# Films with (11-20) faces that contain iridium: mean nearest-neighbour distance and density of states near the Fermi level

This screening covers 8 films with (11-20) faces that contain iridium. For each crystal, the mean nearest-neighbour distance and density of states near the Fermi level were computed at the PBEsol level using VASP 6.6.1.

```
crystal            crystal structure   film  mean nearest-neighbour distance (Å)  DOS within 0.2 eV of the Fermi level (states/eV per atom)
PtIr(11-20)                     R-3m  6.9 Å                                 2.62                                                      1.651
PdIr(11-20)                     R-3m  5.4 Å                                 2.55                                                      1.615
IrRu(11-20)                  WC type  9.5 Å                                 2.59                                                      1.375
CuIr(11-20)                  WC type  5.3 Å                                 2.50                                                      1.018
NiPd2IrSi2(11-20)               P3m1  4.0 Å                                 2.32                                                      0.737
Al3Ir(11-20)                    R-3m  7.2 Å                                 2.57                                                      0.542
CoIrSi4(11-20)                  R-3m  7.7 Å                                 2.30                                                      0.500
IrRuSi4(11-20)                  R-3m  3.8 Å                                 2.35                                                      0.418
```

The mean nearest-neighbour distance of PtIr(11-20) is the largest in this set, at 2.62 Å. At the other end, CoIrSi4(11-20) has a mean nearest-neighbour distance of 2.30 Å. Sorting by density of states near the Fermi level roughly sorts the crystals by mean nearest-neighbour distance as well. Where the density of states near the Fermi level is higher, the mean nearest-neighbour distance is usually larger. The trend does not hold for CuIr(11-20) and Al3Ir(11-20). CuIr(11-20) has a higher density of states near the Fermi level than Al3Ir(11-20) (1.018 states/eV per atom and 0.542 states/eV per atom). Its mean nearest-neighbour distance of 2.50 Å is still smaller than the 2.57 Å of Al3Ir(11-20).